# Distance to the site's neighbours and maximum gap near the Fermi level across point defects in crystals that contain sulfur, as calculated

For 10 point defects in crystals that contain sulfur, the distance to the site's neighbours and maximum gap near the Fermi level were calculated with PBE in the unnamed plane-wave code, and the table gathers the results.

\begin{tabular}{lrrrr}
\hline
crystal & crystal structure & defect & mean distance to neighbours (Å) & max. gap near the Fermi level (eV) \\
\hline
InTlP2S7 & C2 & As-doped, cell of 33 atoms & 2.2055 & 1.75 \\
Na3SbSeS3 & R3m & Ti-doped, cell of 32 atoms & 2.3100 & 1.57 \\
WS2 & – & V-doped, sheet, cell of 36 atoms & 2.3700 & 1.59 \\
WMoSe2S2 & – & P-doped, sheet, cell of 36 atoms & 2.4416 & 1.47 \\
MgZnCd2S2O2 & Amm2 & Cl-doped, cell of 32 atoms & 2.4492 & 1.11 \\
Zn2SeS & P-4m2 & Te-doped, cell of 32 atoms & 2.6169 & 1.36 \\
Zr3Hf2S10 & – & Cl-doped, sheet, cell of 30 atoms & 2.7260 & 1.27 \\
Ge2SeS & – & 12.5\% Sb, sheet & 2.8439 & 0.92 \\
GaIn3Se3S & – & 16.7\% Pb, sheet & 2.8749 & 0.63 \\
Pb4TeSeS2 & P2/m & Na-doped, cell of 32 atoms & 3.0774 & 0.41 \\
\hline
\end{tabular}

As a rule, though not without exceptions, the maximum gap near the Fermi level is smaller where the distance to the site's neighbours is larger. One pair that goes against it is V-doped WS2 and Ti-doped Na3SbSeS3. Although V-doped WS2 has the larger distance to the site's neighbours, 2.3700 Å compared with 2.3100 Å, its maximum gap near the Fermi level of 1.59 eV is larger than the 1.57 eV of Ti-doped Na3SbSeS3. The largest maximum gap near the Fermi level in the table belongs to As-doped InTlP2S7, at 1.75 eV, and the smallest maximum gap near the Fermi level to Na-doped Pb4TeSeS2, at 0.41 eV.